### Density of states near the Fermi level and distance to the site's neighbours of point defects in crystals that contain tantalum

In this example, 15 point defects in crystals that contain tantalum are compared. Their density of states near the Fermi level and distance to the site's neighbours were calculated with r2SCAN, using VASP.

```
crystal    crystal structure                      defect  DOS within 0.4 eV of the Fermi level (states/eV per atom)  mean distance to neighbours (Å)
TaVN2                    P-6                    11.1% Nb                                                       0.22                           2.1651
TiTaRe2              Heusler   W-doped, cell of 32 atoms                                                       0.45                           2.7123
TaAgS3                  Cmcm  Mo-doped, cell of 30 atoms                                                       0.12                           2.5422
TaCo3             Cu3Au type                     12.5% W                                                       0.80                           2.5174
Hf4TaC5                 I4/m                      20% Cl                                                       0.36                           2.5228
TaCo6W                P4/mmm  Nb-doped, cell of 32 atoms                                                       0.78                           2.5406
HfTa2C3                 P2/m                    8.33% Si                                                       0.28                           2.4342
TaAl3                 I4/mmm                      20% Zr                                                       0.21                           2.8532
Ta                       bcc                    1.85% Hf                                                       1.28                           2.9336
TaVWN3                   P-6                    16.7% Nb                                                       0.52                           2.1458
ScTaC2                  Pmmn                     6.25% B                                                       0.18                           2.3119
TaNb4N5                 Amm2                       10% C                                                       0.26                           2.2309
TiTa2NbC4               Cmmm                     6.25% B                                                       0.30                           2.2356
TaPbS2              P6_3/mmc                     6.25% O                                                       0.27                           2.0910
TiTa2WSi4               Pmm2  Sc-doped, cell of 32 atoms                                                       0.43                           2.8344
```

If the distance to the site's neighbours and the density of states near the Fermi level of the crystals are compared, no clear pattern is found. Mo-doped TaAgS3 and TaCo3 with 12.5% W have nearly the same distance to the site's neighbours, 2.5422 Å and 2.5174 Å, but clearly different values of density of states near the Fermi level: 0.12 states/eV per atom for Mo-doped TaAgS3 and 0.80 states/eV per atom for TaCo3 with 12.5% W.